This entry gives product of resistivity and mean free path and mean nearest-neighbour distance for 12 crystals of the CsCl type. The values come from PBE calculations in Quantum ESPRESSO. Mean atomic mass comes from the formula alone, not from the calculations.

```
crystal  mean atomic mass (u)  resistivity × mean free path (×10⁻¹⁶ Ω m²)  mean nearest-neighbour distance (Å)
BeNi                       34                                         6.9                               2.2625
BeCo                       34                                         4.8                               2.2450
MgNi                       41                                         7.7                               2.6386
AlNi                       43                                         7.3                               2.5045
CoSi                       44                                         8.2                               2.4093
YMg                        57                                        11.5                               3.2929
MgAg                       66                                         9.3                               2.8868
InMo                      105                                         7.4                               2.8657
BaCd                      125                                        16.3                               3.6741
HfRu                      140                                        23.5                               2.8130
SrTl                      146                                        13.8                               3.5604
InW                       149                                         7.4                               2.8767
```

There is a tendency here. Crystals with a larger mean nearest-neighbour distance usually have a larger product of resistivity and mean free path. YMg goes against this: its mean nearest-neighbour distance is larger than that of HfRu (3.2929 Å against 2.8130 Å), yet its product of resistivity and mean free path is smaller (11.5 ×10⁻¹⁶ Ω m² against 23.5 ×10⁻¹⁶ Ω m²).